# Effective electron mass and formation energy of crystals that contain gallium

We calculated the effective electron mass and formation energy of 11 crystals that contain gallium with PW91. The runs were done in GPAW 26.7.0. The table shows the results. The mean atomic mass comes from the formula, not from the calculations.

```
crystal	structure	electron mass (mₑ)	mean atomic mass (u)	formation energy (eV/atom)
Ga3As2P	I-4m2	0.03	65.00	-0.366
Al2Ga4As5P	Cm	0.06	61.54	-0.422
ScGaAsP	P3m1	0.09	55.14	-0.642
AlGaInP3	Imm2	0.12	50.74	-0.438
GaP	zinc blende	0.09	50.35	-0.422
ScGaIn2O6	R3	0.28	44.03	-2.122
YGaO3	R-3c	0.51	41.33	-2.687
Y2AlGaO6	R-3	0.57	37.05	-3.014
GaBP2	P3m1	0.32	35.62	-0.126
GaBP2	P-4m2	0.35	35.62	-0.200
ScAlGaN3	P3m1	0.48	30.61	-1.017
```

Crystals with a higher mean atomic mass mostly have a smaller effective electron mass. One exception is YGaO3. It has a higher mean atomic mass than GaBP2 (P3m1) (41.33 u against 35.62 u), but a larger effective electron mass (0.51 mₑ against 0.32 mₑ).

A further exception is Y2AlGaO6 compared with ScAlGaN3. The mean atomic mass of Y2AlGaO6 is higher, 37.05 u compared with 30.61 u. Yet its effective electron mass, 0.57 mₑ, is larger than the 0.48 mₑ of ScAlGaN3. Split the table into the 7 crystals that contain phosphorus and the rest. The mean effective electron mass is 0.15 mₑ for the first group and 0.46 mₑ for the second. The largest value of the effective electron mass is 0.57 mₑ, for Y2AlGaO6. The smallest is 0.03 mₑ, for Ga3As2P.